**Calculated distance to the site's neighbours, maximum gap near the Fermi level and change in volume per atom of point defects in crystals that contain mercury**

The table below lists the distance to the site's neighbours, maximum gap near the Fermi level and change in volume per atom I have calculated so far for 10 point defects in crystals that contain mercury, using PBEsol in the unnamed code.

```
crystal,crystal structure,defect,mean distance to neighbours (Å),max. gap near the Fermi level (eV),change in volume (%)
ZnHgS2,P6_3mc,"Ga-doped, cell of 32 atoms",2.323,0.24,-0.4
Zn3HgS4,Pm,"16.7% Al, +2% biaxial strain in the (010) plane",2.324,0.74,0.9
ZnCdHgS3,Cm,"As-doped, cell of 36 atoms",2.543,0.42,0.5
MgCd2Hg2Te5,I-4m2,"Se-doped, cell of 30 atoms",2.686,0.25,-1.2
Mg2Zn2Hg3Te7,Cm,4.76% Sb,2.692,0.38,-0.2
MnHg2S3,I-4m2,"Bi-doped, cell of 24 atoms",2.706,0.24,2.4
Zn2CdHgSe2S2,Pm,"Bi-doped, cell of 32 atoms",2.763,0.77,1.3
Cd4HgTe5,I-4,"In-doped, cell of 30 atoms",2.863,0.22,1.2
Zn2CdHgTe2Se2,Pm,25% Sb,2.945,0.24,1.4
ZnCdHg2Te4,I-4,"Bi-doped, cell of 32 atoms",3.024,0.30,2.5
```

The change in volume per atom ranges from −1.2 % for Se-doped MgCd2Hg2Te5 to 2.5 % for Bi-doped ZnCdHg2Te4. Broadly, a crystal with a larger distance to the site's neighbours also has a larger change in volume per atom in these results. The trend does not hold for Se-doped MgCd2Hg2Te5 and Zn3HgS4 with 16.7% Al. Although the distance to the site's neighbours of Se-doped MgCd2Hg2Te5 is larger (2.686 Å compared with 2.324 Å), its change in volume per atom of −1.2 % is smaller than the 0.9 % of Zn3HgS4 with 16.7% Al. In-doped Cd4HgTe5 and Bi-doped MnHg2S3 break the tendency as well. In my results In-doped Cd4HgTe5 has the larger distance to the site's neighbours, 2.863 Å against 2.706 Å for Bi-doped MnHg2S3, while its change in volume per atom of 1.2 % is smaller than the 2.4 % I obtained for Bi-doped MnHg2S3. Although Se-doped MgCd2Hg2Te5 (2.686 Å) and Bi-doped MnHg2S3 (2.706 Å) are nearly equal in distance to the site's neighbours, they differ clearly in change in volume per atom, with −1.2 % and 2.4 % respectively.